**Calculated density of states near the Fermi level and work function of films with (001) faces that contain carbon**

This table gives 8 films with (001) faces that contain carbon and their density of states near the Fermi level and work function. All values come from PBE calculations run in GPAW 26.7.0. The calculations used structures relaxed beforehand with PBEsol.

```
crystal	crystal structure	film	DOS within 0.2 eV of the Fermi level (states/eV per atom)	work function (eV)
HfC(001)	–	12 Å, Hf at the surface	0.144	4.139
Zr2Hf3C5(001)	–	12 Å, Zr at the surface	0.154	3.927
Si2C(001)	Fd-3m	6.1 Å	0.355	3.821
NbC(001)	rock salt	17.8 Å	0.379	3.663
Hf3Nb2C5(001)	–	12 Å, Nb at the surface	0.168	3.661
Sr2AuC(001)	–	10 Å, Au at the surface	0.945	2.854
Sr4AuHgC2(001)	–	10 Å, Hg at the surface	1.057	2.807
Sr4AuAsC2(001)	–	10 Å, As at the surface	0.938	2.705
```

The density of states near the Fermi level of Sr4AuHgC2(001) is 1.057 states/eV per atom. This is the highest value in the table. The density of states near the Fermi level of HfC(001) is the lowest, at 0.144 states/eV per atom. The work function and the density of states near the Fermi level tend to move in opposite directions. A larger work function usually goes with a lower density of states near the Fermi level. Si2C(001) and Hf3Nb2C5(001) are an exception. Si2C(001) has the larger work function (3.821 eV against 3.661 eV). Yet its density of states near the Fermi level is higher, at 0.355 states/eV per atom against 0.168 states/eV per atom. The 3 crystals that contain gold have a mean density of states near the Fermi level of 0.980 states/eV per atom. The others have a mean of 0.240 states/eV per atom.